**Films with (010) faces: calculated mean nearest-neighbour distance and density of states near the Fermi level**

The table below lists 8 films with (010) faces together with their mean nearest-neighbour distance and density of states near the Fermi level, all of which were calculated with PBEsol in GPAW.

```
crystal,crystal structure,film,mean nearest-neighbour distance (Å),DOS within 0.2 eV of the Fermi level (states/eV per atom)
YNi(010),Pnma,6.1 Å,2.580,0.67
Zr3Ru2MoSi3(010),Amm2,11.8 Å,2.549,0.64
TaWSi2Ge2(010),Amm2,9.3 Å,2.593,0.58
TiNbO4(010),Cmmm,10.1 Å,1.930,0.57
NiCu5(010),C2/m,7.5 Å,2.451,0.46
TaNbAl6(010),C2/m,9.6 Å,2.692,0.45
TaW3Si8(010),Cmmm,11.8 Å,2.552,0.44
TiNbSi4(010),P2_1/m,7.1 Å,2.465,0.42
```

TaNbAl6(010) stands out with a mean nearest-neighbour distance of 2.692 Å, the largest in the table, while the mean nearest-neighbour distance of TiNbO4(010), at 1.930 Å, is the smallest. For this set of crystals, the density of states near the Fermi level and the mean nearest-neighbour distance vary largely independently of one another.